### Computed band gap and effective electron mass for a set of crystals that contain germanium

The following table holds the band gap and effective electron mass of 7 crystals that contain germanium. The values come from calculations in Quantum ESPRESSO with PBE. The structures used here come from a prior relaxation with PBEsol.

| crystal | band gap (eV) | electron mass (mₑ) |
|---|---|---|
| Hf2SiGeO8 (I-4) | 4.69 | 1.231 |
| Si2GeSn3N8 (Pm) | 1.46 | 0.249 |
| SiGeO4 (I4_1md) | 3.09 | 0.346 |
| GeO2 (P6_222) | 3.29 | 0.391 |
| ZrSi4GeN8 (F-43m) | 2.92 | 0.299 |
| Si3Ge5 (R3m) | 0.52 | 0.273 |
| Mg2SiGeO6 (R3) | 4.67 | 0.410 |

In most cases, a larger effective electron mass goes with a larger band gap. Si3Ge5 and Si2GeSn3N8 depart from this tendency. The effective electron mass of Si3Ge5 is larger (0.273 mₑ against 0.249 mₑ), but its band gap is smaller (0.52 eV against 1.46 eV). A mean effective electron mass of 0.595 mₑ is found for the 4 crystals that contain oxygen, compared with 0.274 mₑ for the rest.